The table below lists the density and lattice parameter a of 11 crystals of space group P-3m1 that contain carbon, as calculated with rVV10 in the unnamed plane-wave code. The values of the mean atomic mass follow directly from the chemical formula and are not calculated results.

```
crystal      mean atomic mass (u)  density (g/cm³)  a (Å)
ZnCdC2N4                       32              4.4   3.43
Sc2CCl2                        35              3.1   3.45
Ti2CCl2                        36              3.8   3.25
Co2CCl2                        40              4.8   3.15
LiAuB2C2                       42              6.4   2.73
LiHgB2C2                       42              6.5   2.78
Ga2CCl2                        44              4.4   3.33
NaHgB2C2                       45              6.3   2.80
LiInAu2B4C4                    51              7.1   2.77
InAuB2C2                       60              7.6   2.79
InHgB2C2                       60              7.5   2.83
```

As a rule, the crystals with the higher mean atomic mass are also those with the higher density. An exception is found in NaHgB2C2 and LiHgB2C2: NaHgB2C2 has the higher mean atomic mass of the two (45 u against 42 u), yet its density is lower than that of LiHgB2C2 (6.3 g/cm³ against 6.5 g/cm³). Taken together, the 6 crystals that contain boron give a mean density of 6.9 g/cm³, the remaining ones a mean of 4.1 g/cm³. The density ranges from 3.1 g/cm³ for Sc2CCl2 to 7.6 g/cm³ for InAuB2C2.

The calculations do not establish that every crystal listed can be made. Some are hypothetical and exist only on paper.